All the values in the table below come from calculations, not measurements: r2SCAN in the unnamed plane-wave code was used to work out the volume per atom, longitudinal speed of sound and elastic constant C11 of 18 crystals that contain lead.

\begin{tabular}{lrrrr}
\hline
crystal & structure & volume per atom (Å³) & longitudinal speed of sound (km/s) & C11 (GPa) \\
\hline
RbPb2AsBr2 & P-6m2 & 33.74 & 2.79 & 40.6 \\
GeSnPb4 & P3m1 & 37.53 & 2.67 & 55.3 \\
Ca3La3CdPb & R-3m & 32.99 & 3.23 & 56.3 \\
CsPbCl3 & cubic perovskite & 36.62 & 3.10 & 58.0 \\
Ac2ZnPb & Heusler & 33.29 & 2.72 & 58.5 \\
SiPb & NiAs type & 25.08 & 3.22 & 69.0 \\
Ca3La3Pb2 & R-3m & 32.56 & 3.32 & 73.1 \\
GePb2C & P-4m2 & 25.00 & 3.20 & 75.5 \\
ThPb3 & Cu3Au type & 29.32 & 2.72 & 78.2 \\
GePb4Te5 & R-3m & 33.16 & 3.26 & 79.5 \\
Pb3Te2S & P-3m1 & 31.90 & 3.24 & 80.5 \\
SnPb2Se3 & P-3m1 & 28.77 & 3.52 & 89.7 \\
Sn3PbSe4 & Pm-3m & 27.77 & 3.79 & 133.2 \\
Lu3PbS4 & Pm-3m & 21.11 & 4.16 & 208.5 \\
Si2PbN4 & I-42d & 11.73 & 6.90 & 314.4 \\
BaTi2PbO6 & Fm-3m & 12.47 & 6.84 & 315.6 \\
NbPbO3 & cubic perovskite & 13.37 & 5.38 & 346.2 \\
CaHf2PbO6 & P4/mmm & 13.85 & 5.96 & 363.1 \\
\hline
\end{tabular}

As a rule, crystals with a higher longitudinal speed of sound also have a higher elastic constant C11, though there are exceptions. Compare Ca3La3CdPb with ThPb3. Although Ca3La3CdPb has the higher longitudinal speed of sound of the two (3.23 km/s and 2.72 km/s), its elastic constant C11 of 56.3 GPa is lower than the 78.2 GPa of ThPb3. Of the crystals in the table, Si2PbN4 has the highest longitudinal speed of sound, at 6.90 km/s, and GeSnPb4 has the lowest, at 2.67 km/s.